Summary of mean nearest-neighbour distance and surface energy for films that contain strontium

The following table gives the mean nearest-neighbour distance and surface energy of 10 films that contain strontium, as calculated in MACE 0.3.16 with MACE-MPA-0.

```
crystal,crystal structure,film,mean nearest-neighbour distance (Å),surface energy (J/m²)
BaSrCuO3(100),C2/m,13.0 Å,2.18,0.43
SrCaSn(010),Pnma,5.1 Å,3.22,0.50
SrIn2SbP(11-20),P6_3mc,6.6 Å,2.76,0.50
SrCaSb(100),I4/mmm,9.7 Å,3.28,0.52
Sr2MnO4(001),I4/mmm,6.3 Å,2.14,0.53
SrBiIO2(100),Cmcm,5.9 Å,2.47,0.65
SrZrTiPbO6(100),I-4,11.4 Å,2.07,0.79
SrCaTi2O6(100),I-42m,10.8 Å,1.99,0.84
Sr2NbRuO6(100),I4/m,11.1 Å,2.08,1.05
SrHf2PbO6(100),I-42m,8.6 Å,2.14,1.10
```

The mean nearest-neighbour distance and the surface energy mostly move in opposite directions. A crystal with a larger mean nearest-neighbour distance usually has a lower surface energy. Compare SrCaSb(100) and BaSrCuO3(100): the mean nearest-neighbour distance is larger for SrCaSb(100) (3.28 Å as opposed to 2.18 Å), yet the surface energy of SrCaSb(100) is higher, at 0.52 J/m² against 0.43 J/m².